# Computed values of mean nearest-neighbour distance and density: crystals that contain indium

The table lists mean nearest-neighbour distance and density for 12 crystals that contain indium, calculated with SevenNet-l3i5 in SevenNet 0.13.0. The mean atomic mass derives from the composition alone and was not part of the calculations.

```
crystal,structure,mean atomic mass (u),mean nearest-neighbour distance (Å),density (g/cm³)
In2CdTe2Se2,C2,107.9,2.71,5.3
In2NiSn,P3m1,101.8,2.79,7.6
ScTaInC,P3m1,88.2,2.44,8.7
AlInCu2Se4,I-4,73.1,2.46,5.1
AlIn3P4,Cm,61.9,2.48,4.1
Al3In2As3P2,R3m,59.7,2.48,4.0
GaInS3,C2/m,56.1,2.44,4.2
YScIn2N4,C2/m,52.4,2.32,6.7
Ga2InN3,I-4m2,49.4,2.02,6.2
GaInO3,R3,46.5,2.03,6.4
Sc3Ga3In2N8,Pm,42.9,2.03,5.1
InHO2,Pnnm,37.0,1.47,6.0
```

The largest mean nearest-neighbour distance in the table belongs to In2NiSn (2.79 Å), the smallest mean nearest-neighbour distance to InHO2 (1.47 Å). A higher mean atomic mass mostly goes with a larger mean nearest-neighbour distance in this set. An exception is ScTaInC: its mean atomic mass is higher than that of Al3In2As3P2 (88.2 u against 59.7 u), but its mean nearest-neighbour distance is smaller (2.44 Å against 2.48 Å).